The lattice parameter a and formation energy of 7 crystals of space group Im-3m that contain gold were calculated with MACE-MPA-0, using MACE, and are given in the table. The mean atomic mass column comes from the formula, not from the calculations.

```
crystal,mean atomic mass (u),a (Å),formation energy (eV/atom)
Au7Mo,184.34,6.62,0.28
TaAu7,194.97,6.63,0.19
NbAu7,183.96,6.65,0.14
FeAu7,179.33,6.57,0.14
Al12Ag3Au,52.77,8.09,0.00
Al12AgAu3,63.91,8.06,-0.09
Ca3Au8,154.18,10.09,-0.49
```

Of all entries, Ca3Au8 has the largest lattice parameter a, 10.09 Å, and FeAu7 the smallest lattice parameter a, 6.57 Å. On the whole, lattice parameter a runs against formation energy: the higher the formation energy, the smaller the lattice parameter a, with exceptions. One exception: the formation energy of TaAu7 is higher than that of FeAu7, 0.19 eV/atom against 0.14 eV/atom, yet its lattice parameter a, 6.63 Å, is larger than 6.57 Å.